Computed formation energy, transverse speed of sound, shear modulus and maximum zone-centre phonon frequency without LO shift across crystals of three elements

The table below lists the formation energy, transverse speed of sound, shear modulus and maximum zone-centre phonon frequency without LO shift of 7 crystals of three elements. All values were calculated with PET-OMat-S in UPET.

| crystal | structure | formation energy (eV/atom) | transverse speed of sound (km/s) | shear modulus (GPa) | max. phonon at Γ, no LO shift (cm⁻¹) |
|---|---|---|---|---|---|
| FeMoAs2 | Pmn2_1 | -0.154 | 2.9 | 67.93 | 294.17 |
| Zr4CN3 | I4/mmm | -1.627 | 4.6 | 147.54 | 549.17 |
| Ru4Si3Ge | R3 | -0.514 | 3.1 | 83.09 | 420.15 |
| ZrVC2 | C2/m | -0.562 | 4.8 | 143.45 | 723.37 |
| VWGe4 | Pmc2_1 | -0.032 | 3.2 | 95.48 | 322.65 |
| Mn2TeS | R3m | -0.253 | 1.2 | 6.47 | 270.08 |
| Cd5PbS6 | Cm | -0.584 | 1.6 | 11.74 | 278.66 |

Crystals with a higher maximum zone-centre phonon frequency without LO shift tend to have a higher transverse speed of sound as well. The maximum zone-centre phonon frequency without LO shift of Ru4Si3Ge is higher than that of VWGe4, 420.15 cm⁻¹ compared with 322.65 cm⁻¹, and still its transverse speed of sound is lower: 3.1 km/s for Ru4Si3Ge, 3.2 km/s for VWGe4. The maximum zone-centre phonon frequency without LO shift spans from 270.08 cm⁻¹ for Mn2TeS to 723.37 cm⁻¹ for ZrVC2.